Using FLEUR MaX-R8.1 and the PBE method, we computed the densities of states near the Fermi level for 13 crystals of space group P4mm, and the table gathers them in one place. Before these calculations, each structure was relaxed with another method, PBEsol. One column is different in kind: the mean atomic mass is simply worked out from the formula of each crystal.

| crystal | DOS within 0.2 eV of the Fermi level (states/eV per atom) | mean atomic mass (u) |
|---|---|---|
| Ga4NiCu4Ir | 0.42 | 78.40 |
| YTaCu2Si4 | 0.28 | 63.66 |
| TiAlCoCu | 0.69 | 49.33 |
| Ti2AlCu | 0.78 | 46.57 |
| HfNb2WN2 | 0.74 | 96.03 |
| Na2Mn2BiAs | 0.66 | 73.29 |
| AlNiCuAg | 0.39 | 64.27 |
| Mo2Si3Ge | 0.10 | 58.13 |
| CoSbO3 | 0.40 | 45.74 |
| BaPd2AsP | 0.37 | 91.21 |
| W2Si3Ge | 0.12 | 87.43 |
| Ni3Pt2Ru3 | 1.28 | 108.68 |
| Al3CuPtRh | 0.36 | 73.75 |

Of all the crystals in the table, Ni3Pt2Ru3 has the highest density of states near the Fermi level, at 1.28 states/eV per atom, and Mo2Si3Ge has the lowest, at 0.10 states/eV per atom. The density of states near the Fermi level does not appear to follow the mean atomic mass in any clear way for this set of crystals.

It is worth keeping in mind that such calculations cannot tell whether every one of these crystals can be produced. Some of them are known only from theory.